Calculated values of lattice parameter a and density follow for 7 crystals of space group P2_13 that contain germanium. Method: PBE. Program: the unnamed code. Unlike the other columns, mean atomic mass follows from the formula alone.

| crystal | a (Å) | mean atomic mass (u) | density (g/cm³) |
|---|---|---|---|
| CoGe | 4.636 | 65.8 | 8.772 |
| FeGe | 4.664 | 64.2 | 8.413 |
| RuGe | 4.892 | 86.8 | 9.855 |
| MoGe | 4.998 | 84.3 | 8.971 |
| WGe | 5.004 | 128.2 | 13.595 |
| PdGe | 5.058 | 89.5 | 9.193 |
| PtGe | 5.124 | 133.9 | 13.220 |

The density and the mean atomic mass broadly rise together in this table. One exception: RuGe has a higher density than PdGe, 9.855 g/cm³ against 9.193 g/cm³, but a lower mean atomic mass, 86.8 u against 89.5 u. More room per atom makes PdGe less dense than RuGe: 16.2 Å³, compared with 14.6 Å³. That outweighs the greater mean atomic mass of PdGe, since density is mean atomic mass divided by volume per atom.